## Crystals of space group R-3m that contain sulfur: density, elastic constant C44, elastic constant C11 and elastic constant C13

Calculations with PET-OMAD-S in UPET 0.3.1 supply the density, elastic constant C44, elastic constant C11 and elastic constant C13 of 6 crystals of space group R-3m that contain sulfur, and these values make up the table below.

```
crystal  density (g/cm³)  C44 (GPa)  C11 (GPa)  C13 (GPa)
SrCa4S5             2.93      45.87      106.7       38.4
Sn2TeS              6.07      45.11       81.8       43.7
CsYS2               4.26      25.52       81.1       26.5
Sn2SeS3             4.83      23.09       79.4       17.0
TaBiS2              9.74      16.76      215.1       62.8
NaPt2S3             6.98       8.83       92.8       19.6
```

Of the crystals in the table, TaBiS2 has the highest elastic constant C13, at 62.8 GPa, and Sn2SeS3 the lowest, at 17.0 GPa. A higher elastic constant C11 is generally accompanied by a higher elastic constant C13 in this table. The tendency does not hold in every case. Compare SrCa4S5 and Sn2TeS: the former has the higher elastic constant C11 (106.7 GPa against 81.8 GPa), but its elastic constant C13 is lower (38.4 GPa against 43.7 GPa).